Calculated band gap and electron affinity of films that contain gallium

Below are the band gap and electron affinity of 10 films that contain gallium. All values were calculated at the PBEsol level with Quantum ESPRESSO.

```
crystal	crystal structure	film	band gap (eV)	electron affinity (eV)
Ga3AsP2(100)	Imm2	5.8 Å	0.3	5.0
AlGa3AsP3(11-20)	R3m	5.8 Å	0.3	5.1
Al2Ga3P5(11-20)	R3m	5.8 Å	0.4	5.2
VGaC2(11-20)	P6_3mc	8.2 Å	0.4	4.2
AlGa4As5(100)	I-4	13.5 Å	0.8	4.1
Ga2In2SbAs3(11-20)	R3m	8.5 Å	0.9	3.9
AgGaS2(110)	I-42d	16.0 Å	1.4	4.5
GaN(11-20)	wurtzite	14.3 Å	1.8	4.1
Sc2GaInO6(10-10)	P-3m1	8.7 Å	2.0	3.9
NbGaO4(100)	I-4m2	3.8 Å	4.0	4.0
```

For the 3 crystals that contain phosphorus, the electron affinity averages 5.1 eV. The remaining crystals average 4.1 eV. On the whole, the electron affinity runs against the band gap: where the band gap is larger, the electron affinity is usually smaller. Compare Al2Ga3P5(11-20) with Ga3AsP2(100). The band gap is 0.4 eV for Al2Ga3P5(11-20) and 0.3 eV for Ga3AsP2(100), so it is larger for Al2Ga3P5(11-20), yet the electron affinity of Al2Ga3P5(11-20), 5.2 eV, is larger than the 5.0 eV of Ga3AsP2(100).